### Computed values of formation energy, density and mean nearest-neighbour distance for crystals that contain selenium

Calculations with rev-vdW-DF2, run in VASP, provide the formation energy, density and mean nearest-neighbour distance of the 14 crystals that contain selenium listed below. The mean atomic mass given in the table is derived from the composition rather than from the calculations.

```
crystal       structure  formation energy (eV/atom)  mean atomic mass (u)  density (g/cm³)  mean nearest-neighbour distance (Å)
CdSnTeSe          P-6m2                       -0.23                109.42            4.962                                 2.79
Sn8Se7S              P1                       -0.49                 95.91            5.941                                 2.74
ZrSnSe4            P2/m                       -0.80                 87.64            5.615                                 2.71
TaMo2Te4Se2        P3m1                       -0.43                115.69            7.721                                 2.69
W2MoSnTe4Se4         Cm                       -0.17                117.39            7.890                                 2.65
Pt3Te2Se4          P3m1                       -0.36                128.48            9.730                                 2.60
GeSnSe3S             Pm                       -0.25                 76.72            5.372                                 2.57
TiPtTe2Se2           Cm                       -0.66                109.35            7.637                                 2.56
Mo4TeSe7             Cm                       -0.62                 88.68            6.971                                 2.56
TiPtSe4            C2/m                       -0.68                 93.14            7.110                                 2.55
Ni4Te3Se           P4mm                       -0.18                 87.07            7.388                                 2.46
MnWSe2S2           P3m1                       -0.62                 76.81            6.939                                 2.39
PdSeS            Pca2_1                       -0.31                 72.48            5.957                                 2.30
Fe6Se5S              Pm                       -0.34                 63.50            5.921                                 2.25
```

No clear relation between the formation energy and the mean atomic mass appears in this table. The formation energy is highest for W2MoSnTe4Se4, with -0.17 eV/atom, and lowest for ZrSnSe4, with -0.80 eV/atom.